Each row holds one of 11 molybdenum vacancies. The columns give the outward shift of the neighbours, maximum shift of a host atom, density of states near the Fermi level and defect formation energy, calculated with PBEsol in GPAW 26.7.0.

```
crystal     crystal structure                                                                 defect  mean outward shift of neighbours (Å)  max. shift of a host atom (Å)  DOS within 0.4 eV of the Fermi level (states/eV per atom)  defect formation energy (eV)
NbMoB4                 P6/mmm                                           Mo vacancy, cell of 23 atoms                                -0.052                          0.055                                                        0.3                         0.294
TiTaMo2Si8               C222                                           Mo vacancy, cell of 23 atoms                                -0.042                          0.169                                                        0.3                         2.913
Mo3Ge                   Pm-3n                                           Mo vacancy, cell of 31 atoms                                -0.040                          0.114                                                        0.5                         1.729
W2Mo3                    C2/m                             Mo vacancy (site 2 of 2), cell of 24 atoms                                -0.017                          0.025                                                        0.6                         3.197
W7Mo                    P-4m2                                           Mo vacancy, cell of 31 atoms                                -0.030                          0.105                                                        0.5                         3.851
MoSiC2                 P6_3mc                                           Mo vacancy, cell of 31 atoms                                 0.135                          0.165                                                        0.4                         2.773
YMo4N5                 P4/mmm                                           Mo vacancy, cell of 29 atoms                                 0.092                          0.260                                                        0.5                         1.845
GaMo2C               P6_3/mmc                                           Mo vacancy, cell of 31 atoms                                -0.101                          0.103                                                        0.5                         1.441
WMo7                    Im-3m                            Mo vacancy (next to 8 Mo), cell of 31 atoms                                -0.015                          0.031                                                        0.7                         2.998
MoSiGe                   I4mm                                           Mo vacancy, cell of 26 atoms                                -0.019                          0.098                                                        0.2                         3.177
GaMoAs                   Fmm2  Mo vacancy, +0.8% biaxial strain in the (110) plane, cell of 26 atoms                                -0.010                          0.101                                                        0.3                         1.942
```

The largest maximum shift of a host atom in the table belongs to the Mo vacancy in YMo4N5, at 0.260 Å. The smallest belongs to the Mo vacancy in W2Mo3, at 0.025 Å. The defect formation energy and the maximum shift of a host atom show no clear relation in this table. The mean maximum shift of a host atom is 0.054 Å for the 3 crystals that contain tungsten. It is 0.133 Å for the remaining crystals.